### Calculated net spin moment per atom, density and mean nearest-neighbour distance of crystals that contain vanadium

The table lists the net spin moment per atom, density and mean nearest-neighbour distance of 17 crystals that contain vanadium, as calculated with rev-vdW-DF2 in VASP 6.6.1.

```
crystal      structure  net moment per atom (μB)  density (g/cm³)  mean nearest-neighbour distance (Å)
VW2SnS8           Imm2                      0.09             5.80                                 2.42
NbVSe2S2         P-3m1                      0.09             5.26                                 2.48
VGe2SbS5          P3m1                      0.22             4.35                                 2.58
VPbO3             P4mm                      0.00             7.53                                 1.94
HfVSe2S2          P3m1                      0.17             5.94                                 2.50
VReSe4           P-6m2                      0.16             7.71                                 2.51
VWTe2Se2          P3m1                      0.14             7.87                                 2.59
VW3Te4Se4         P3m1                      0.07             8.65                                 2.62
VPtSe2S2          P3m1                      0.19             6.69                                 2.44
Ti2VMoSe8         P2/m                      0.05             5.88                                 2.53
VMoO5             P4/n                      0.10             4.02                                 1.74
V2Mo2Te5Se3       P3m1                      0.14             6.97                                 2.64
VI2Cl2            Cmmm                      0.20             4.43                                 2.43
V2W2Te7Se         P3m1                      0.14             8.10                                 2.69
VMo3SeS7          P3m1                      0.06             4.95                                 2.41
HfTiVTe2S4          Cm                      0.21             5.47                                 2.49
VReTe2S2         P-6m2                      0.15             7.22                                 2.55
```

The density does not follow the net spin moment per atom in any clear way here. For VGe2SbS5 a net spin moment per atom of 0.22 μB was obtained, the largest in the set, and for VPbO3 one of 0.00 μB, the smallest.